The table below lists the elastic constant C11, volume per atom and elastic constant C33 of 12 crystals that contain zinc, all calculated with PET-OMat-S in UPET 0.3.1.

| crystal | structure | C11 (GPa) | volume per atom (Å³) | C33 (GPa) |
|---|---|---|---|---|
| YZnFeO4 | R3m | 221.2 | 12.9 | 200.47 |
| ZnHg2Te2S | P3m1 | 49.5 | 31.2 | 76.28 |
| MgZn2Hg2Te5 | I-4m2 | 60.7 | 33.4 | 49.26 |
| ZnGeO3 | R-3 | 322.8 | 10.3 | 241.52 |
| HfZn2Ga | P4/mmm | 161.7 | 16.5 | 154.00 |
| Hf4Zn3 | P6/mmm | 171.1 | 18.4 | 179.81 |
| ZnGeN2 | R3m | 265.7 | 11.9 | 288.03 |
| HfZnGa | P-62m | 171.8 | 17.2 | 140.91 |
| Mn2ZnCu | P4/mmm | 91.6 | 13.4 | 102.78 |
| Zn2HgTe2Se | I-4m2 | 73.8 | 29.7 | 59.61 |
| Mn3Zn2Tl | P4/mmm | 72.5 | 15.8 | 85.58 |
| Zn4Ni5Sn | P4/mmm | 143.1 | 12.8 | 182.26 |

One trend stands out: when the elastic constant C11 is higher, the elastic constant C33 is in most cases higher too. Exceptions do occur, such as HfZnGa compared with Zn4Ni5Sn. With 171.8 GPa against 143.1 GPa, HfZnGa has the higher elastic constant C11, but its elastic constant C33 (140.91 GPa) is lower than that of Zn4Ni5Sn (182.26 GPa). A quick scan shows that the elastic constant C11 ranges from 49.5 GPa for ZnHg2Te2S up to 322.8 GPa for ZnGeO3. Splitting the table into two groups helps. Those that contain tellurium, 3 crystals in all, average 61.3 GPa in elastic constant C11, compared with 180.2 GPa for the rest. These results do not tell us which of the crystals can be made. Some of them have only ever existed on paper.